Distance to the site's neighbours, density of states near the Fermi level and change in volume per atom computed for point defects in crystals that contain yttrium

Below are distance to the site's neighbours, density of states near the Fermi level and change in volume per atom of 13 point defects in crystals that contain yttrium. All values were calculated with r2SCAN using GPAW.

```
crystal  crystal structure                                                             defect  mean distance to neighbours (Å)  DOS within 0.4 eV of the Fermi level (states/eV per atom)  change in volume (%)
YIr2Si2             P4/nmm                                                             25% Zn                             2.51                                                      0.498                 2.353
YIn3N4               Pm-3m                                                              25% C                             2.38                                                      0.354                 2.135
YRh2           cubic Laves                                                             25% La                             3.19                                                      0.658                 1.811
YPb3            Cu3Au type                                                             25% Ca                             3.46                                                      0.506                 0.957
YOs2              P6_3/mmc                                                             25% Ca                             3.15                                                      0.878                -0.246
YCo5                P6/mmm                                                             10% Ni                             2.43                                                      1.001                -0.397
YRu3B2              P6/mmm                                                             25% Lu                             3.12                                                      0.637                -0.407
Y4Ge3                I-43d                                                           16.7% As                             3.07                                                      0.599                -0.867
YAl2           cubic Laves                                         Si-doped, cell of 24 atoms                             2.78                                                      0.424                -1.053
YMgTl                P-62m                                                           16.7% Al                             3.25                                                      0.344                -1.075
YC2                   Immm  Hf-doped, +1% biaxial strain in the (100) plane, cell of 24 atoms                             2.53                                                      0.257                -1.758
LaY3Se4              Pm-3m                                         Lu-doped, cell of 32 atoms                             2.79                                                      0.519                -1.774
YTi2Ga4             I4/mmm                                                             25% Si                             2.75                                                      0.626                -2.423
```

In this set, density of states near the Fermi level shows no clear dependence on distance to the site's neighbours. YPb3 with 25% Ca has the largest distance to the site's neighbours in the table, 3.46 Å, and YIn3N4 with 25% C the smallest, 2.38 Å.